### Results for crystals of space group Imm2: band gap, volume per atom and Debye temperature

The table lists the band gap, volume per atom and Debye temperature of 14 crystals of space group Imm2, all calculated with PBE in the unnamed plane-wave code.

| crystal | band gap (eV) | volume per atom (Å³) | elastic Debye temperature (K) |
|---|---|---|---|
| TiTaN2 | 0.000 | 10.4 | 653.68 |
| LaYAl2O6 | 4.185 | 10.8 | 625.04 |
| Hf2SiSnO8 | 2.377 | 11.6 | 519.17 |
| Si2N2O | 4.698 | 12.3 | 813.98 |
| YScInN3 | 1.198 | 13.1 | 552.43 |
| TiSnP2N6 | 0.811 | 13.6 | 539.01 |
| Li4Ag4SO3 | 1.127 | 15.8 | 206.08 |
| TiNbMo2 | 0.000 | 16.4 | 369.05 |
| Hf2N2O | 2.833 | 20.5 | 226.89 |
| SiGe | 0.560 | 22.0 | 448.01 |
| Zn5TeSe3S | 0.956 | 24.0 | 266.90 |
| ScInTeS2 | 1.619 | 33.7 | 122.43 |
| ZnHg2Te3 | 0.000 | 34.2 | 153.37 |
| GaIn2Sb3 | 0.000 | 34.2 | 205.12 |

Of all entries, Si2N2O has the highest Debye temperature, 813.98 K, and ScInTeS2 the lowest, 122.43 K. Crystals with a larger volume per atom mostly have a lower Debye temperature. An exception appears between SiGe (volume per atom 22.0 Å³, Debye temperature 448.01 K) and Li4Ag4SO3 (volume per atom 15.8 Å³, Debye temperature 206.08 K). The volume per atom is larger for SiGe, but its Debye temperature is higher. A further exception is Si2N2O: its volume per atom of 12.3 Å³ is larger than the 10.8 Å³ of LaYAl2O6, yet its Debye temperature (813.98 K) is higher than that of LaYAl2O6 (625.04 K). Crystals that contain tellurium (3 in the table) reach a mean Debye temperature of 180.90 K, compared with 468.95 K for the rest.

These results say nothing about whether every crystal here can be made. Some of them exist only on paper.